The table below lists the maximum gap near the Fermi level and maximum atomic spin moment of 10 point defects in crystals that contain oxygen, calculated with PBEsol+U in SIESTA 5.4.2. The structures used here come from an earlier relaxation with r2SCAN.

| crystal | crystal structure | defect | max. gap near the Fermi level (eV) | max. spin moment of an atom (μB) |
|---|---|---|---|---|
| BaCu2O2 | I4_1/amd | P-doped, cell of 30 atoms | 1.1 | 0.436 |
| Mg6NiO8 | Fm-3m | Li interstitial, cell of 61 atoms | 1.0 | 0.953 |
| Ba2LaTaO6 | R-3 | Mo-doped, cell of 40 atoms | 2.3 | 0.659 |
| La2O3 | P-3m1 | Pb-doped, cell of 45 atoms | 2.9 | 0.232 |
| TiO2 | Pbcn | 12.5% Ga | 2.7 | 0.193 |
| SnO2 | P4_2/mnm | Mn-doped, cell of 24 atoms | 0.7 | 3.083 |
| PbTiO3 | P4mm | Re-doped, cell of 40 atoms | 0.8 | 1.997 |
| ZnAlInO4 | Imma | Cd-doped, cell of 28 atoms | 1.7 | 0.160 |
| CuScO2 | P6_3/mmc | P-doped, cell of 32 atoms | 1.8 | 0.441 |
| MgZn2O3 | Imm2 | 10% Mn | 1.0 | 4.539 |

- MgZn2O3 with 10% Mn has the largest maximum atomic spin moment in the table, at 4.539 μB, and Cd-doped ZnAlInO4 the smallest, at 0.160 μB.
- Crystals with a larger maximum atomic spin moment mostly have a smaller maximum gap near the Fermi level.
- Mo-doped Ba2LaTaO6 does not fit this tendency. Its maximum atomic spin moment is larger than that of P-doped BaCu2O2 (0.659 μB against 0.436 μB), yet its maximum gap near the Fermi level is larger (2.3 eV against 1.1 eV).